Table of maximum atomic spin moment and degree of spin polarisation near the Fermi level for crystals of space group P4/mmm

Below are calculated maximum atomic spin moment and degree of spin polarisation near the Fermi level for 14 crystals of space group P4/mmm. The values come from WC calculations run in SIESTA. Geometries were taken from a prior relaxation with PBE. The mean atomic mass follows directly from the composition and is not a calculated quantity.

| crystal | mean atomic mass (u) | max. spin moment of an atom (μB) | degree of spin polarisation (%) |
|---|---|---|---|
| Mn6AlGaC2 | 45.0 | 1.866 | 39 |
| BaSrRu2O6 | 52.3 | 1.220 | 3 |
| Mn6GaCdC2 | 53.6 | 2.945 | 12 |
| Mn6GaInC2 | 53.8 | 2.677 | 31 |
| Mn3Fe2Ni5 | 57.0 | 3.521 | 64 |
| Fe2Co3Ni5 | 58.2 | 2.806 | 79 |
| MnCoNi6 | 58.3 | 3.283 | 66 |
| Fe2Ni5Cu3 | 59.6 | 2.874 | 58 |
| MnNi6Pt | 75.3 | 3.389 | 52 |
| FeNi6Pt | 75.4 | 2.950 | 68 |
| CoNi6Pt | 75.8 | 1.837 | 74 |
| ScTaCo2 | 85.9 | 0.843 | 7 |
| Mn2ZnAu | 93.1 | 3.753 | 42 |
| MnFePt6 | 160.2 | 3.969 | 4 |

In this set, knowing the maximum atomic spin moment gives no useful indication of the degree of spin polarisation near the Fermi level.